### Films that contain copper: density of states near the Fermi level, work function and mean nearest-neighbour distance

For 15 films that contain copper, the table gives the density of states near the Fermi level, work function and mean nearest-neighbour distance obtained from PBE calculations in GPAW 26.7.0.

```
crystal          crystal structure                     film  DOS within 0.2 eV of the Fermi level (states/eV per atom)  work function (eV)  mean nearest-neighbour distance (Å)
TlCu2Te2(101)               I4/mmm                    3.9 Å                                                      0.288                 4.9                                2.635
Cu2Au3(001)                      –  10 Å, Cu at the surface                                                      0.313                 4.2                                2.704
Cu3Sn(10-10)              P6_3/mmc                    9.7 Å                                                      0.385                 4.3                                2.589
Al2Cu(110)            antifluorite                   12.3 Å                                                      0.398                 4.4                                2.508
MnCu5(001)                    P2/m                   12.7 Å                                                      0.450                 4.6                                2.570
Co2CuAuSi4(010)                  –  12 Å, Au at the surface                                                      0.525                 4.3                                2.330
BaNiCuAs2(100)               I-4m2                    4.2 Å                                                      0.600                 4.4                                2.493
Cu2Sb(100)                  P4/nmm                    6.1 Å                                                      0.626                 4.5                                2.556
CuS2(100)                     Pnnm                    7.1 Å                                                      0.631                 5.1                                2.143
CuSe(10-10)              NiAs type                    6.7 Å                                                      0.643                 5.4                                2.521
AlCu2Mo(110)                P4/mmm                    5.9 Å                                                      0.694                 4.5                                2.506
ZnCuS2(010)                 Pmc2_1                   19.5 Å                                                      0.712                 5.7                                2.283
BaCu(10-10)               P6_3/mmc                    7.8 Å                                                      0.830                 2.7                                2.846
CuSeS(100)                  Pca2_1                    6.0 Å                                                      0.878                 5.3                                2.289
YSc2Cu3(110)                     –   7 Å, Sc at the surface                                                      1.084                 3.5                                2.828
```

Between the mean nearest-neighbour distance and the density of states near the Fermi level, no clear relation can be seen in these results. The highest density of states near the Fermi level in the table belongs to YSc2Cu3(110) (1.084 states/eV per atom), the lowest to TlCu2Te2(101) (0.288 states/eV per atom).